We calculated the volume per atom and density of 10 crystals that contain indium with PBEsol, using GPAW 26.7.0, and the results are collected in the following table. Unlike the other columns, the mean atomic mass is determined by the formula alone and is not a result of the calculations.

```
crystal	structure	volume per atom (Å³)	density (g/cm³)	mean atomic mass (u)
GaInBiAs	Cm	29.75	6.54	117
InCuTe2	R3m	29.33	6.14	108
Ga3InTe4	I-42m	27.11	6.39	104
LaInTeS	R3m	31.33	5.48	103
In3Cu4Au	P-6m2	17.14	9.63	99
In7BAs8	Pmm2	25.99	5.65	88
AlGa2InSe6	R3	22.05	5.69	76
AlGaInAs3	Pmm2	24.56	4.92	73
In2CdS4	Aem2	25.06	4.45	67
Al5InN6	P4/mmm	9.20	5.02	28
```

The volume per atom ranges from 9.20 Å³ for Al5InN6 to 31.33 Å³ for LaInTeS. There is a tendency for the volume per atom to increase along with the mean atomic mass: crystals with a higher mean atomic mass mostly have a larger volume per atom. An exception is In3Cu4Au: its mean atomic mass (99 u) is higher than that of In2CdS4 (67 u), yet its volume per atom (17.14 Å³) is smaller than that of In2CdS4 (25.06 Å³).